Maximum gap near the Fermi level and substitution energy of point defects in crystals that contain indium from calculation

Below are the calculated maximum gap near the Fermi level and substitution energy of 11 point defects in crystals that contain indium. All values come from PBEsol calculations in VASP 6.6.1.

| crystal | crystal structure | defect | max. gap near the Fermi level (eV) | substitution energy (eV) |
|---|---|---|---|---|
| Sc2GaInO6 | R3 | Si-doped, cell of 40 atoms | 3.0 | -0.4 |
| AlInO3 | R3c | Si-doped, cell of 40 atoms | 2.2 | 2.2 |
| Al2GaInN4 | Pm | Si-doped, cell of 32 atoms | 1.6 | -0.4 |
| Ba3In2O5F2 | I4/mmm | Cd-doped, cell of 24 atoms | 1.5 | 2.7 |
| YAlIn2N4 | Pm | Zn-doped, cell of 32 atoms | 0.9 | 4.5 |
| Al5InN6 | P3m1 | C-doped, cell of 48 atoms | 0.9 | 3.6 |
| Sc2GaIn2N5 | R3m | S-doped, cell of 40 atoms | 0.8 | 1.6 |
| Al5InSb6 | C222 | Hg-doped, cell of 24 atoms | 0.8 | 0.8 |
| GaIn2P3 | P3m1 | Mg-doped, cell of 24 atoms | 0.6 | 0.2 |
| AlInS3 | R32 | Ge-doped, cell of 30 atoms | 0.6 | 2.5 |
| InAg2BSe4 | I-4 | Tl-doped, cell of 32 atoms | 0.3 | 0.9 |

In this table, the substitution energy and the maximum gap near the Fermi level show no clear relation.